This table contains 8 crystals that contain tin and their effective hole mass, effective electron mass and minimum direct gap, each calculated with PBEsol in GPAW. All structures were relaxed with rev-vdW-DF2 before these calculations.

```
crystal           hole mass (mₑ)  electron mass (mₑ)  minimum direct gap (eV)
GeSn3O4 (Cm)                 1.1                 0.3                    1.607
BaSnO2 (P4mm)                1.0                 0.4                    1.147
GeSnSeS (Pm)                 0.5                 0.3                    0.834
Ge7SnSe6S2 (Pm)              0.5                 0.2                    0.803
Ge3SnSe2S2 (Pm)              0.4                 0.2                    0.950
Sn4SeS3 (Pm)                 0.3                 0.2                    0.785
Ge3SnSe3S (Pm)               0.3                 0.3                    0.777
Sn2Pb2Te3Se (Pm)             0.2                 0.2                    0.504
```

The largest effective hole mass in the table belongs to GeSn3O4, at 1.1 mₑ. The smallest effective hole mass belongs to Sn2Pb2Te3Se, at 0.2 mₑ. The effective hole mass and the minimum direct gap generally rise together across the table. The tendency does not hold for Ge7SnSe6S2 and Ge3SnSe2S2. Although Ge7SnSe6S2 has the larger effective hole mass, 0.5 mₑ compared with 0.4 mₑ, its minimum direct gap of 0.803 eV is smaller than the 0.950 eV of Ge3SnSe2S2. Crystals that contain sulfur, 5 in number, average an effective hole mass of 0.4 mₑ. The rest average 0.8 mₑ.